This table contains 14 crystals that contain tellurium with their mean nearest-neighbour distance and density, calculated with PW91 in GPAW. The column for mean atomic mass is computed from the formula alone.

```
crystal       structure  mean nearest-neighbour distance (Å)  density (g/cm³)  mean atomic mass (u)
BaTe          rock salt                               3.5312             5.00                   132
SrTe          rock salt                               3.3563             4.73                   108
SnTe          rock salt                               3.1970             6.26                   123
PbTe           P6_3/mmc                               3.1826             6.40                   167
Na2Te      antifluorite                               3.1727             2.93                    58
Pb2TeS           P4/mmm                               3.1515             7.60                   144
Pb4TeSe3          Pm-3m                               3.1500             7.92                   149
HgTe           wurtzite                               2.8758             7.43                   164
CdTe        zinc blende                               2.8519             5.58                   120
MgTe           wurtzite                               2.8115             3.68                    76
CdHgTeSe           Pmm2                               2.7461             6.52                   130
Cd2TeSe           P-4m2                               2.7347             5.51                   108
ZnTe           wurtzite                               2.6666             5.48                    96
Hg4TeSeS2          P3m1                               2.6497             7.36                   134
```

Mean nearest-neighbour distance ranges from 2.6497 Å for Hg4TeSeS2 to 3.5312 Å for BaTe. Across the listed crystals, mean nearest-neighbour distance and density vary without a clear connection. Mean nearest-neighbour distance is almost equal for Na2Te (3.1727 Å) and Pb2TeS (3.1515 Å), whereas density is 2.93 g/cm³ and 7.60 g/cm³ respectively.